Calculations with PET-OMat-S in UPET 0.3.1 gave the elastic constant C11 and elastic constant C12 listed here for 9 crystals of space group P-3m1.

| crystal | C11 (GPa) | C12 (GPa) |
|---|---|---|
| LaScAl2O6 | 212.5 | 115.3 |
| ZrTi2WN4 | 424.6 | 125.8 |
| NaInB2C2 | 441.0 | 122.9 |
| Zr4BS2N | 256.2 | 90.5 |
| In3Ag2Au3Pd4 | 168.2 | 98.3 |
| Zn2Al3 | 73.8 | 77.1 |
| In3Ag2 | 59.1 | 51.3 |
| Zr2InS3 | 108.0 | 34.9 |
| HgPb2Te3 | 40.6 | 45.1 |

- Crystals with a higher elastic constant C11 mostly had a higher elastic constant C12 as well.
- Zr2InS3 and In3Ag2 went against this. Zr2InS3 had the higher elastic constant C11, 108.0 GPa against 59.1 GPa, but its elastic constant C12, 34.9 GPa, was lower than the 51.3 GPa of In3Ag2.
- At the top of the range in elastic constant C12 stood ZrTi2WN4 with 125.8 GPa, and at the bottom Zr2InS3 with 34.9 GPa.